The table lists 8 crystals of space group P2/m that contain chlorine. For each one it gives the density, lattice parameter b and mean nearest-neighbour distance. All values were calculated with r2SCAN in VASP.

| crystal | density (g/cm³) | b (Å) | mean nearest-neighbour distance (Å) |
|---|---|---|---|
| CaBrCl | 2.8 | 4.26 | 2.795 |
| AlCdS2Cl | 3.5 | 3.45 | 2.444 |
| ScCdS2Cl | 3.7 | 3.66 | 2.563 |
| GaCdS2Cl | 4.0 | 3.49 | 2.470 |
| InCdS2Cl | 4.5 | 3.71 | 2.575 |
| TiPtP2Cl2 | 5.2 | 3.77 | 2.303 |
| Sn2Pb2P2BrCl | 6.2 | 4.19 | 2.915 |
| ZrPtSb2Cl2 | 6.4 | 3.97 | 2.587 |

The lattice parameter b and the mean nearest-neighbour distance tend to rise together. Where the lattice parameter b is larger, the mean nearest-neighbour distance is usually larger too. TiPtP2Cl2 and ScCdS2Cl go against the trend. The lattice parameter b is 3.77 Å for TiPtP2Cl2 and 3.66 Å for ScCdS2Cl. But the mean nearest-neighbour distance is 2.303 Å for TiPtP2Cl2 and 2.563 Å for ScCdS2Cl, so it is smaller for TiPtP2Cl2. On average, the lattice parameter b is 3.58 Å for the 4 crystals that contain sulfur, and 4.05 Å for the others.